This table covers 8 point defects in crystals that contain germanium. Its columns show the gap between filled and empty levels, defect formation energy and maximum shift of a host atom. Each value is the result of a calculation with r2SCAN, done in VASP.

| crystal | crystal structure | defect | gap between filled and empty levels (eV) | defect formation energy (eV) | max. shift of a host atom (Å) |
|---|---|---|---|---|---|
| Si5Ge3Sn2 | Cm | Si vacancy (site 1 of 5), cell of 29 atoms | 0.000 | 2.6 | 1.949 |
| SiGeO4 | P-42_1m | O vacancy (next to 2 Ge and 1 Si), cell of 23 atoms | 3.426 | 5.2 | 0.601 |
| Ge3N4 | Fd-3m | Ge vacancy (4-fold site), cell of 27 atoms | 0.511 | 8.5 | 0.285 |
| ZrTi2GeO8 | Cm | O vacancy (site 3 of 8), cell of 35 atoms | 1.944 | 5.3 | 0.183 |
| Si5GeSn2 | Cmm2 | Si-on-Sn antisite, cell of 32 atoms | 0.421 | -0.3 | 0.176 |
| SiGe5N8 | I-4 | Ge vacancy (site 2 of 2), cell of 27 atoms | 0.666 | 8.0 | 0.080 |
| Si3Ge3N8 | R-3m | Ge-on-Si antisite (4-fold site), cell of 28 atoms | 2.426 | 2.1 | 0.079 |
| Si8Ge7C | C2 | Si-on-Ge antisite (site 2 of 4), cell of 32 atoms | 0.563 | 0.0 | 0.041 |

The gap between filled and empty levels ranges from 0.000 eV for the Si vacancy in Si5Ge3Sn2 up to 3.426 eV for the O vacancy in SiGeO4. The maximum shift of a host atom and the gap between filled and empty levels vary here without a clear connection. Similar maximum shift of a host atom does not mean similar gap between filled and empty levels. The Ge vacancy in SiGe5N8 and the Ge-on-Si antisite in Si3Ge3N8 show this, with a maximum shift of a host atom of 0.080 Å and 0.079 Å but a gap between filled and empty levels of 0.666 eV and 2.426 eV. These are neutral defects. The energies count atoms as coming from, or going to, the pure elements.